Crystals of space group R-3m that contain oxygen: Poisson's ratio and elastic constant C33

For 15 crystals of space group R-3m that contain oxygen, we compute the Poisson's ratio and elastic constant C33 with SevenNet-l3i5, using SevenNet, and collect the results in the table below.

| crystal | Poisson's ratio | C33 (GPa) |
|---|---|---|
| GaAgO2 | 0.36 | 389.1 |
| MgGeO2 | 0.36 | 371.1 |
| Zr4HfO10 | 0.32 | 318.8 |
| Zr4TiO10 | 0.34 | 310.1 |
| Mg3ZnO4 | 0.27 | 283.3 |
| MgZn4O5 | 0.33 | 278.0 |
| InAgO2 | 0.38 | 275.3 |
| Mg2Sc3AlO8 | 0.29 | 264.1 |
| LaTaS2O2 | 0.36 | 244.6 |
| LaAgO2 | 0.38 | 203.1 |
| SrZnO2 | 0.39 | 191.3 |
| CaLi2Mn3O8 | 0.28 | 101.4 |
| KBiO2 | 0.28 | 91.0 |
| ScAlSiO | 0.35 | 80.2 |
| TlCu3O2 | 0.43 | 74.7 |

Sorting the crystals by Poisson's ratio does not bring the elastic constant C33 into any clear order. If we split the table, the 4 crystals that contain magnesium reach a mean elastic constant C33 of 299.1 GPa, and the rest reach 207.2 GPa.